We calculated the surface energy and mean nearest-neighbour distance of 12 films that contain molybdenum with MACE-MPA-0 in MACE 0.3.16 and list the results below.

| crystal | crystal structure | film | surface energy (J/m²) | mean nearest-neighbour distance (Å) |
|---|---|---|---|---|
| MoB4(110) | Immm | 7.6 Å | 2.17 | 1.8594 |
| CrMo3C2N2(11-20) | P-3m1 | 5.7 Å | 2.05 | 2.0042 |
| TiMoN(100) | I-4m2 | 6.4 Å | 1.97 | 2.0302 |
| TiMoC(100) | I-4m2 | 8.5 Å | 2.23 | 2.0523 |
| WMo3N2(100) | Imm2 | 8.4 Å | 2.01 | 2.0934 |
| ZrMoN2(11-20) | P-6m2 | 6.0 Å | 1.32 | 2.1132 |
| MoAsP(010) | Cmc2_1 | 5.8 Å | 0.76 | 2.3925 |
| WMoSi4(100) | Cmmm | 4.6 Å | 1.95 | 2.5483 |
| WMoGe2(10-10) | P-3m1 | 10.9 Å | 1.70 | 2.5487 |
| WMo4(100) | C2/m | 6.5 Å | 3.18 | 2.6387 |
| W3Mo4(110) | C2/m | 12.9 Å | 3.18 | 2.6859 |
| WMo(100) | C2/m | 8.9 Å | 3.03 | 2.6976 |

No consistent trend links the surface energy to the mean nearest-neighbour distance here. Of the crystals listed, 6 contain tungsten. Their surface energy averages 2.51 J/m², that of the others 1.75 J/m².